# Mean nearest-neighbour distance, density of states near the Fermi level, formation energy and density of crystals that contain ruthenium

For 10 crystals that contain ruthenium, mean nearest-neighbour distance, density of states near the Fermi level, formation energy and density were computed. The method was PBEsol, and the program was VASP. The table shows the results.

```
crystal             mean nearest-neighbour distance (Å)  DOS within 0.2 eV of the Fermi level (states/eV per atom)  formation energy (eV/atom)  density (g/cm³)
Co2NiRu (Cmmm)                                   2.5050                                                        1.4                        0.14            10.31
NiCu3Ru (I4mm)                                   2.4928                                                        1.0                        0.17            10.01
Ca2ScRuO6 (C2/m)                                 2.0290                                                        0.2                       -2.58             4.53
PtRu3 (Cu3Au type)                               2.6858                                                        1.0                        0.06            15.10
Ti2PdRuGe4 (Pm)                                  2.5413                                                        0.6                       -0.41             7.81
Cr3RuAs4 (P2/m)                                  2.4902                                                        0.6                       -0.14             7.45
NiRu2 (P-62m)                                    2.5648                                                        1.1                        0.11            11.60
Ni3Pt2Ru3 (P4mm)                                 2.5810                                                        1.3                        0.01            14.19
Al3CuPtRu (Pmmm)                                 2.4731                                                        0.4                       -0.33             7.66
CoRuSi2Sb2 (R3m)                                 2.5227                                                        0.3                       -0.13             7.43
```

Sorted by density, the crystals show a mostly rising density of states near the Fermi level. A crystal with a higher density usually has a higher density of states near the Fermi level. PtRu3 and Co2NiRu break the trend. The density is higher for PtRu3 (15.10 g/cm³) than for Co2NiRu (10.31 g/cm³). The density of states near the Fermi level is lower for PtRu3 (1.0 states/eV per atom) than for Co2NiRu (1.4 states/eV per atom). The density of states near the Fermi level is highest for Co2NiRu (1.4 states/eV per atom) and lowest for Ca2ScRuO6 (0.2 states/eV per atom). Of the crystals in the table, 4 contain nickel. Mean density of states near the Fermi level of this group: 1.2 states/eV per atom. Mean density of states near the Fermi level of the others: 0.5 states/eV per atom.